# Ionisation energy, band gap and electron affinity computed for films that contain nitrogen

What follows is a table of ionisation energy, band gap and electron affinity for 15 films that contain nitrogen, computed with HSE06 in VASP. Before these calculations, the structures were relaxed with PBE, which is a different method from the one used for the values here.

| crystal | crystal structure | film | ionisation energy (eV) | band gap (eV) | electron affinity (eV) |
|---|---|---|---|---|---|
| AlGa2N3(11-20) | P3m1 | 8.0 Å | 6.38 | 2.82 | 3.565 |
| B2PN(11-20) | P3m1 | 8.7 Å | 5.15 | 1.71 | 3.433 |
| GaN(110) | zinc blende | 8.0 Å | 6.51 | 2.58 | 3.924 |
| Sn3N4(0001) | P6_3/m | 6.9 Å | 6.57 | 1.20 | 5.362 |
| La2YSc2InN6(010) | – | 7 Å, La at the surface | 2.56 | 1.08 | 1.487 |
| GeSnN2(010) | Ima2 | 3.9 Å | 5.44 | 1.78 | 3.666 |
| ScGaN2(010) | Pmmn | 9.0 Å | 4.77 | 2.84 | 1.931 |
| MgAl2N2(11-20) | R-3m | 4.5 Å | 4.13 | 0.92 | 3.205 |
| Sc2BiN3(010) | Immm | 9.6 Å | 4.07 | 2.40 | 1.668 |
| InN(110) | zinc blende | 5.4 Å | 5.81 | 1.34 | 4.470 |
| ScAlN2(110) | P4/mmm | 4.3 Å | 4.19 | 2.04 | 2.146 |
| Al2PN(11-20) | P3m1 | 10.5 Å | 5.50 | 1.81 | 3.690 |
| Y2ScAlN4(11-20) | R3m | 8.2 Å | 3.57 | 1.56 | 2.005 |
| AlGaPN(11-20) | P3m1 | 5.2 Å | 5.86 | 2.13 | 3.724 |
| YAl3N4(11-20) | P3m1 | 4.9 Å | 4.95 | 2.58 | 2.375 |

Knowing the ionisation energy of a crystal here tells you little about its band gap. The band gap is largest for ScGaN2(010) (2.84 eV) and smallest for MgAl2N2(11-20) (0.92 eV). Among the 4 crystals that contain gallium, the band gap averages 2.59 eV, while the other crystals average 1.67 eV. The ionisation energy is almost identical for InN(110) and AlGaPN(11-20), at 5.81 eV and 5.86 eV. Their band gap is not: 1.34 eV for InN(110) and 2.13 eV for AlGaPN(11-20).